Overview of Fermi velocity, formation energy and minimum optical phonon frequency for crystals that contain cobalt

You'll find 10 crystals that contain cobalt listed below together with their Fermi velocity, formation energy and minimum optical phonon frequency, each calculated with r2SCAN using VASP 6.6.1.

| crystal | mean Fermi velocity (×10⁵ m/s) | formation energy (eV/atom) | min. optical phonon at Γ (cm⁻¹) |
|---|---|---|---|
| CoMo (Pmma) | 4.05 | 0.171 | 86.53 |
| Al3Co (P4/mmm) | 6.14 | -0.241 | 120.77 |
| TaCo2Ru (P4/mmm) | 3.43 | -0.104 | 143.39 |
| NbCo2Ir (P4/mmm) | 3.52 | -0.245 | 151.82 |
| TiCo2Ir (P4/mmm) | 3.24 | -0.351 | 167.26 |
| NbAlCo2 (P4/mmm) | 4.23 | -0.284 | 169.14 |
| Co2CuSn (Heusler) | 3.15 | 0.213 | 191.38 |
| CoSi (C2/m) | 2.33 | -0.407 | 207.32 |
| Co2P (antifluorite) | 5.59 | -0.493 | 314.73 |
| CoSi2 (fluorite) | 7.91 | -0.418 | 339.31 |

The minimum optical phonon frequency ranges from 86.53 cm⁻¹ for CoMo up to 339.31 cm⁻¹ for CoSi2. The table suggests that the formation energy tends to be lower in crystals whose minimum optical phonon frequency is higher, at least as a rule. Take Co2CuSn and Al3Co, which do not fit: the minimum optical phonon frequency of Co2CuSn is higher (191.38 cm⁻¹, against 120.77 cm⁻¹ for Al3Co), whilst its formation energy is higher (0.213 eV/atom, against -0.241 eV/atom).